On the minimum direct gap and density of crystals that contain nitrogen

For 13 crystals that contain nitrogen, the table gives the minimum direct gap and density as calculated with r2SCAN in the unnamed code.

```
crystal       structure  minimum direct gap (eV)  density (g/cm³)
Sc3InN4          P4/mmm                    0.723              5.4
AlSbAsN             R3m                    1.006              4.8
Ga2InBN4           P3m1                    1.264              6.0
K2HN                R3m                    1.328              1.9
Na3V6N11           P4bm                    1.372              3.2
Y2Sc2Ga2InN7       Imm2                    1.603              6.1
AlGa6InN8            Pm                    1.906              6.0
Li2Cu2NCl          Immm                    2.030              3.3
YAl2N3             Cmcm                    2.529              4.7
Al3Ga2InN6         P31m                    2.625              5.0
HfZnGa2N4         I-42m                    3.058              7.4
Li2HN               R3m                    3.227              1.5
ScGaN2O8            P-4                    4.520              3.1
```

The density ranges from 1.5 g/cm³ for Li2HN to 7.4 g/cm³ for HfZnGa2N4. The minimum direct gap does not follow the density in any recognisable way within this table. Taking the 6 crystals that contain gallium as a group, their mean density is 5.6 g/cm³, against 3.5 g/cm³ for all others.